For this exercise we calculated the bulk modulus, elastic constant C11 and elastic constant C13 of 10 crystals of space group P3m1 that contain sulfur with MACE-MPA-0, using MACE 0.3.16, and collected the results in the table.

```
crystal     bulk modulus (GPa)  C11 (GPa)  C13 (GPa)
GaAuS2                      59      64.99       60.5
Mn2HgS3                     38      63.04       24.1
Zn4TeSe2S                   53      83.87       31.2
Zn4Te2SeS                   48      74.51       27.9
Mg3Cu5SeS7                  60      86.42       41.8
Cd3HgTe2S2                  39      56.76       27.1
Zn6TeSe2S3                  57      95.37       33.0
GaCuSO                      81     101.15       51.5
Zn5CdSe3S3                  58      98.59       33.9
Cu2SeS                      66      84.91       49.9
```

Crystals with a higher bulk modulus mostly have a higher elastic constant C13 as well, although this is a tendency rather than a strict rule. Cu2SeS and GaAuS2 go against this. The bulk modulus is higher for Cu2SeS (66 GPa) than for GaAuS2 (59 GPa), whereas the elastic constant C13 of Cu2SeS, 49.9 GPa, is lower than that of GaAuS2, 60.5 GPa. With a bulk modulus of 59 GPa and 58 GPa, GaAuS2 and Zn5CdSe3S3 are almost alike in this respect. Their elastic constant C13 is not: 60.5 GPa against 33.9 GPa. Split the table into the 3 crystals that contain copper and the rest. The mean bulk modulus is 69 GPa in the first group and 50 GPa in the second. Of the crystals in the table, GaCuSO has the highest bulk modulus, 81 GPa, and Mn2HgS3 has the lowest, 38 GPa.